### Comparing gap between filled and empty levels and maximum atomic spin moment across point defects in crystals that contain scandium

For 10 point defects in crystals that contain scandium, the gap between filled and empty levels and maximum atomic spin moment were calculated with HSEsol. The calculations were done in VASP. The table shows the results. The atomic positions and cells were relaxed with r2SCAN beforehand.

```
crystal    crystal structure                                      defect  gap between filled and empty levels (eV)  max. spin moment of an atom (μB)
Sc2TaNbO8                 P2           Nb interstitial, cell of 25 atoms                                      0.86                             1.149
MgScSe2I               I-4m2                  Ti-doped, cell of 25 atoms                                      2.04                             0.900
Sc2GaInO6                 R3  Sc vacancy (site 2 of 2), cell of 39 atoms                                      1.42                             0.689
Sc2AlGaO6                 R3  Sc vacancy (site 2 of 2), cell of 39 atoms                                      1.16                             0.642
ScInO3                   R-3                Sc vacancy, cell of 39 atoms                                      1.46                             0.639
ScAl2InN4               P3m1                In vacancy, cell of 31 atoms                                      0.72                             0.545
YScSiO5                   C2                  Cl-doped, cell of 32 atoms                                      1.21                             0.446
MgScGaO4                Imma                Ga vacancy, cell of 27 atoms                                      0.00                             0.440
ScAl5N6                 C2/m                   C-doped, cell of 36 atoms                                      0.00                             0.279
Sc3InO6                   Cm                                    11.1% Zn                                      0.64                             0.238
```

The gap between filled and empty levels and the maximum atomic spin moment seem to rise together. There may be exceptions to this. The trend does not hold for the Sc vacancy in ScInO3 and the Nb interstitial in Sc2TaNbO8. The Sc vacancy in ScInO3 has a gap between filled and empty levels of 1.46 eV, while the Nb interstitial in Sc2TaNbO8 has 0.86 eV. However, the Sc vacancy in ScInO3 has a maximum atomic spin moment of 0.639 μB, which is smaller than the 1.149 μB of the Nb interstitial in Sc2TaNbO8.